# Densities of states near the Fermi level of crystals that contain silicon

Calculations with LDA in GPAW gave the densities of states near the Fermi level listed here for 10 crystals that contain silicon. Structures used here come from an earlier relaxation with rVV10. The column of mean atomic mass is derived from the formula alone and involves no calculation.

```
crystal,structure,mean atomic mass (u),DOS within 0.2 eV of the Fermi level (states/eV per atom)
SiC,rock salt,20.0,0.18
SiC,P3m1,20.0,0.17
ZrSi4Ge2C3,P3m1,38.5,0.30
ZrSi3Ge2C2,P3m1,43.1,0.32
SiGe3C2,P3m1,45.0,0.30
TaSi4Ge2C3,P3m1,47.5,0.30
Si3Ge2Sn2C3,P3m1,50.3,0.15
HfSi3Ge2C2,P3m1,54.0,0.33
TaSi3Ge2C2,P3m1,54.3,0.37
SiSnTe,P4/nmm,91.5,0.47
```

The density of states near the Fermi level is highest for SiSnTe (0.47 states/eV per atom) and lowest for Si3Ge2Sn2C3 (0.15 states/eV per atom). Where the density of states near the Fermi level is higher, the mean atomic mass is mostly higher too. Compare ZrSi4Ge2C3 and Si3Ge2Sn2C3: the density of states near the Fermi level is 0.30 states/eV per atom for ZrSi4Ge2C3 and 0.15 states/eV per atom for Si3Ge2Sn2C3, while the mean atomic mass is 38.5 u and 50.3 u. So the crystal with the higher density of states near the Fermi level here has the lower mean atomic mass. ZrSi3Ge2C2 and TaSi4Ge2C3 also break the tendency: ZrSi3Ge2C2 has the higher density of states near the Fermi level (0.32 states/eV per atom against 0.30 states/eV per atom), yet its mean atomic mass is lower (43.1 u against 47.5 u).